Mean nearest-neighbour distance, band gap and density of crystals that contain magnesium

The mean nearest-neighbour distance, band gap and density below are computed values. We got them with PBE in CP2K, for 16 crystals that contain magnesium. Everything is calculated except the mean atomic mass. That one you read off the formula.

```
crystal             structure  mean nearest-neighbour distance (Å)  mean atomic mass (u)  band gap (eV)  density (g/cm³)
MgCN2                    R-3m                               1.4857                 16.08          3.767            2.338
MgZnGeO4                 C2/m                               1.8809                 32.33          2.051            4.569
MgZn8SnO10                P-4                               2.0286                 41.30          0.824            5.227
MgZnCdO3                   Cm                               2.0407                 41.68          0.878            4.971
MgAlNi6C2              P4/mmm                               2.0472                 42.75          0.000            6.436
La2MgTiO6              P2_1/c                               2.0794                 44.60          3.301            5.863
LiMgF3       cubic perovskite                               2.1375                 17.65          5.733            2.381
K2MgCrF6               I4/mmm                               2.1693                 26.85          1.192            3.052
Li2Mg2CO                  R3m                               2.1813                 15.08          0.000            2.097
MgZnF4               I4_1/amd                               2.1889                 27.61          4.235            4.228
MgZnCd2Se4                I-4                               2.5623                 78.80          1.017            4.724
Li2MgSiGe2                R3m                               2.5767                 35.26          0.000            3.006
MgHg3SeS3                 R3m                               2.5778                100.15          0.000            6.115
Mg2SnPCl3              P4/mmm                               2.7443                 43.52          0.000            2.961
Mg2ZnCdAgAu             P-6m2                               2.7767                 88.54          0.000            7.741
Y2MgAlIr2                Pmma                               2.7900                102.26          0.000            8.833
```

- Now compare the mean atomic mass with the density. A higher mean atomic mass mostly comes with a higher density.
- Here's an exception. The mean atomic mass of Mg2SnPCl3, 43.52 u, is higher than the 32.33 u of MgZnGeO4. Even so, the density of Mg2SnPCl3 is lower: 2.961 g/cm³, where MgZnGeO4 has 4.569 g/cm³.
- Density is mean atomic mass divided by volume per atom. Mg2SnPCl3 has the heavier atoms. But its atoms take 24.41 Å³ each, and those of MgZnGeO4 take 11.75 Å³. The extra room more than makes up for the mass. That is why Mg2SnPCl3 is less dense.
- Here's another one. MgZnCd2Se4 has the higher mean atomic mass, 78.80 u against 42.75 u for MgAlNi6C2. But its density is lower: 4.724 g/cm³ against 6.436 g/cm³.
- Why is MgZnCd2Se4 less dense than MgAlNi6C2? Its atoms are heavier, after all. The answer is space. Each atom in MgZnCd2Se4 takes 27.70 Å³, against 11.03 Å³ in MgAlNi6C2. Density is mean atomic mass over volume per atom. So the extra room wins.
- Which crystal has the highest density? That's Y2MgAlIr2, at 8.833 g/cm³. The lowest belongs to Li2Mg2CO, at 2.097 g/cm³.
- Average the density over the 3 crystals that contain lithium. You get 2.495 g/cm³. Over the rest, 5.158 g/cm³.